### Results for films that contain bismuth: work function and surface energy

Calculated work function and surface energy (method PBE, code VASP) are tabulated for 14 films that contain bismuth.

```
crystal          crystal structure    film  work function (eV)  surface energy (J/m²)
BiSbTe3(100)                  Immm   9.1 Å                4.36                    0.1
SnPbBi2(11-20)                P3m1   7.6 Å                3.93                    0.3
GaInBi2(11-20)                R-3m   4.3 Å                4.27                    0.3
Ba2InBi(110)                  Amm2   3.6 Å                2.50                    0.4
LaBi(001)                rock salt  10.0 Å                3.61                    0.5
YBi(001)                 rock salt   6.3 Å                3.97                    0.5
LuBi(001)                rock salt  12.4 Å                4.05                    0.5
PtBi2(001)                    Pa-3   6.8 Å                4.17                    0.5
YbBiSb(100)                   Amm2  11.4 Å                3.92                    0.6
CaAg4Bi2(10-10)               R-3m   4.2 Å                3.87                    0.6
Au3Bi(100)                    Pmmn  11.6 Å                4.62                    0.6
Li3YBi2(10-10)               P-3m1  12.1 Å                3.69                    0.8
MgNiBi(110)           half-Heusler   6.7 Å                4.11                    0.8
AlWBi(100)                    I4mm   5.3 Å                3.90                    1.0
```

There is no clear relation between work function and surface energy in this table. YbBiSb(100) and AlWBi(100) are close in work function, at 3.92 eV and 3.90 eV, yet their surface energy differs markedly, 0.6 J/m² for YbBiSb(100) and 1.0 J/m² for AlWBi(100).